### Crystals of space group P6_3mc: mean nearest-neighbour distances

This page gathers mean nearest-neighbour distances for 11 crystals of space group P6_3mc. None of these numbers are measured. They come from PET-OMat-S+D3(BJ) calculations run in UPET. The mean atomic mass does not come out of the calculations but follows from the chemical formula.

```
crystal   mean nearest-neighbour distance (Å)  mean atomic mass (u)
CdI2                                     3.00                 122.1
ZnPbTe2                                  2.76                 131.9
Ga2InSb3                                 2.69                 103.3
SnSeS                                    2.64                  76.6
Ga2InAs3                                 2.49                  79.8
MgS                                      2.43                  28.2
Ga2InP3                                  2.39                  57.9
AlS                                      2.31                  29.5
SnC                                      2.18                  65.4
TiGeC2                                   2.00                  36.1
VInC2                                    1.95                  47.4
```

On the whole, a larger mean nearest-neighbour distance goes with a higher mean atomic mass in this table. Expect some exceptions. Not every pair follows this. For MgS the mean nearest-neighbour distance is 2.43 Å and the mean atomic mass is 28.2 u. For SnC they are 2.18 Å and 65.4 u. So the larger mean nearest-neighbour distance here comes with the lower mean atomic mass.

CdI2 comes out on top in mean nearest-neighbour distance, at 3.00 Å, while VInC2 sits at the bottom with 1.95 Å. Here is a clean group trend in mean nearest-neighbour distance, increasing at every step: Ga2InP3 2.39 Å, Ga2InAs3 2.49 Å, Ga2InSb3 2.69 Å.